Table of band gaps for crystals of space group R32 that contain oxygen

I calculated the band gaps of 13 crystals of space group R32 that contain oxygen with LDA in GPAW, and the table below lists the results. The crystal structures had been relaxed with PBEsol before these calculations. The mean atomic mass is fixed by the formula, so it is not part of the calculated results. LDA tends to give band gaps smaller than the measured values.

```
crystal	band gap (eV)	mean atomic mass (u)
CsBe2BO3F2	5.83	27.5
ZnSiO3	3.24	28.3
YScAl2O6	3.99	28.4
AlGaO3	4.04	28.9
SrZrAl2O6	3.52	32.9
BaTiAl2O6	1.55	33.5
BaZrAl2O6	3.03	37.9
BaAl2SnO6	0.28	40.6
CsLiNb2O6	1.48	42.2
SrAl2PbO6	0.00	44.5
BaHfAl2O6	3.13	46.6
Lu2YAlO6	2.66	56.2
Lu2YTiO6	0.00	58.3
```

I followed one element down its group: BaTiAl2O6 1.55 eV, BaZrAl2O6 3.03 eV, BaHfAl2O6 3.13 eV. The band gap rises at every step. The band gap and the mean atomic mass tend to move in opposite directions in this table, although a few rows break the pattern. I note BaHfAl2O6 as an exception. Against BaTiAl2O6, it has the larger band gap (3.13 eV against 1.55 eV), while its mean atomic mass is higher (46.6 u against 33.5 u). The same kind of break shows up for Lu2YAlO6 and BaAl2SnO6. With 2.66 eV, Lu2YAlO6 has a larger band gap than BaAl2SnO6 with 0.28 eV, but Lu2YAlO6 ends up with the higher mean atomic mass, 56.2 u versus 40.6 u.